# Results for crystals of space group Cmcm: density, density of states near the Fermi level and lattice parameter a

The density, density of states near the Fermi level and lattice parameter a of 8 crystals of space group Cmcm were computed with SOGGA. VASP 6.6.1 was used for all runs, and the table shows the results.

```
crystal,density (g/cm³),DOS within 0.2 eV of the Fermi level (states/eV per atom),a (Å)
ZrGe2,7.461,0.258,3.7837
HfSi,10.384,0.258,3.6547
ZrSi,5.782,0.280,3.7180
ZrSn2,8.227,0.355,4.1064
ZrPb2,11.519,0.366,4.2655
TiSi,4.380,0.374,3.4576
NbSi,6.702,0.547,3.4605
ZrGa2,7.212,0.604,4.0065
```

The lattice parameter a and the density tend to rise together. A larger lattice parameter a usually comes with a higher density. An exception to the trend: ZrGa2 has a larger lattice parameter a than HfSi (4.0065 Å against 3.6547 Å), but a lower density (7.212 g/cm³ against 10.384 g/cm³).

Only one element differs along TiSi 3.4576 Å, ZrSi 3.7180 Å, HfSi 3.6547 Å, each time one row further down the group. The lattice parameter a goes up at some steps and down at others. The 4 crystals that contain silicon have a mean lattice parameter a of 3.5727 Å. The others have a mean of 4.0405 Å. The lattice parameter a ranges from 3.4576 Å for TiSi to 4.2655 Å for ZrPb2.